Listed below are 9 crystals of space group I4/mmm with their net spin moment per atom, mean nearest-neighbour distance and density. The values were calculated in VASP at the PBEsol level.

| crystal | net moment per atom (μB) | mean nearest-neighbour distance (Å) | density (g/cm³) |
|---|---|---|---|
| CoAg2 | 0.6 | 2.6910 | 10.368 |
| FeCo4Pt3 | 1.4 | 2.5921 | 14.601 |
| Mn2NiPd | 2.2 | 2.5899 | 8.642 |
| BaMn2Si2 | 0.0 | 2.5697 | 5.201 |
| GdAg2Si2 | 1.4 | 2.5635 | 7.905 |
| MnNi3 | 1.1 | 2.4703 | 8.918 |
| EuCo2As2 | 1.6 | 2.4669 | 8.713 |
| DyMn2Si2 | 1.6 | 2.4624 | 7.239 |
| Rb3CoF6 | 0.4 | 2.1545 | 3.766 |

The calculated mean nearest-neighbour distance was largest for CoAg2 (2.6910 Å) and smallest for Rb3CoF6 (2.1545 Å). Crystals with a larger mean nearest-neighbour distance mostly had a higher density as well.

BaMn2Si2 and EuCo2As2 went against this. With a mean nearest-neighbour distance of 2.5697 Å, BaMn2Si2 exceeded EuCo2As2, at 2.4669 Å, yet the density of BaMn2Si2 was 5.201 g/cm³ and thus lower than the 8.713 g/cm³ of EuCo2As2. FeCo4Pt3 and Mn2NiPd had nearly the same mean nearest-neighbour distance, 2.5921 Å and 2.5899 Å, but clearly different densities, 14.601 g/cm³ and 8.642 g/cm³.